For 14 crystals of two elements, the density and volume per atom were calculated with PBE in the unnamed code and are given in the table. The mean atomic mass column follows directly from the formula, not from the calculations.

```
crystal,density (g/cm³),volume per atom (Å³),mean atomic mass (u)
CaHg (CsCl type),7.287,27.4,120.3
CrCo2 (P4/nmm),8.350,11.3,56.6
RbSi2 (I4_1md),3.284,23.9,47.2
BN (Cmm2),3.461,6.0,12.4
TiTe2 (Pmmm),5.459,30.7,101.0
WF3 (C2/m),7.059,14.2,60.2
GaP3 (P4/mmm),4.388,15.4,40.7
Ga2Mo (cubic Laves),8.657,15.1,78.5
Zn2P (P4/nmm),5.255,17.0,53.9
EuTe2 (fluorite),6.237,36.1,135.7
CdBr3 (Cu3Au type),5.406,27.0,88.0
SnSe (I4/mcm),3.615,45.4,98.8
ZnS (P6_3mc),4.013,20.2,48.7
InCd2 (I4/mmm),7.516,25.0,113.2
```

Where the mean atomic mass is higher, the volume per atom is usually larger too. An exception is WF3: its mean atomic mass is higher than that of RbSi2 (60.2 u against 47.2 u), yet its volume per atom is smaller (14.2 Å³ against 23.9 Å³). The volume per atom ranges from 6.0 Å³ for BN to 45.4 Å³ for SnSe.

PBE usually gives slightly larger volumes than are measured, which leads to densities that are slightly too low.